# Calculated change in volume per atom and substitution energy for point defects in crystals that contain titanium

We use CP2K to calculate, with rev-vdW-DF2, the change in volume per atom and substitution energy of 8 point defects in crystals that contain titanium. The table collects the results.

| crystal | crystal structure | defect | change in volume (%) | substitution energy (eV) |
|---|---|---|---|---|
| BaTiO3 | Amm2 | Y-doped, cell of 40 atoms | -2.822 | -0.199 |
| TiSnSe2S2 | P2/m | Sb-doped, cell of 24 atoms | 0.307 | 0.309 |
| Ba2HfTiO6 | Fm-3m | Zr-doped, cell of 40 atoms | 0.475 | 0.678 |
| TiS2 | CdI2 type | Ta-doped, cell of 27 atoms | 0.611 | 0.631 |
| TiTe2 | CdI2 type | Ta-doped, cell of 27 atoms | 0.279 | 1.322 |
| HfTiSe4 | P-3m1 | Al-doped, cell of 24 atoms | -1.629 | 2.455 |
| TiPtTe2Se2 | Pm | S-doped, cell of 24 atoms | -0.837 | -0.458 |
| TiSn2Se5S | Cm | Sb-doped, cell of 27 atoms | 0.501 | 0.347 |

Here the substitution energy gives no clear guide to the change in volume per atom.

These are neutral defects. Their energies use the pure elements as the reservoir for exchanged atoms.